# Calculated shear modulus and longitudinal speed of sound of crystals of space group P4/nmm

Each row holds one of 10 crystals of space group P4/nmm. The columns give the shear modulus and longitudinal speed of sound, calculated with PET-MAD-S 1.6 in UPET.

```
crystal     shear modulus (GPa)  longitudinal speed of sound (km/s)
Mg4SiGe                    47.5                                6.88
NaMgP                      37.3                                6.70
SrCaO2                     65.7                                6.53
NaMgAs                     24.6                                4.85
CaHgF4                     30.5                                4.59
CsRbNaScF6                 23.7                                4.26
ThNCl                      45.0                                4.22
NaMgSb                     22.9                                4.16
NaMgBi                     18.1                                3.24
CsRbSCl6                    8.8                                2.90
```

The longitudinal speed of sound and the shear modulus tend to rise together. Where the longitudinal speed of sound is higher, the shear modulus is mostly higher too. NaMgAs and ThNCl go against this tendency. NaMgAs has the higher longitudinal speed of sound of the two (4.85 km/s against 4.22 km/s). Yet its shear modulus is lower (24.6 GPa against 45.0 GPa). SrCaO2 has the highest shear modulus, with 65.7 GPa. CsRbSCl6 has the lowest, with 8.8 GPa. In the series NaMgP 37.3 GPa, NaMgAs 24.6 GPa, NaMgSb 22.9 GPa, NaMgBi 18.1 GPa, only one element changes, moving down its group. The shear modulus decreases every time.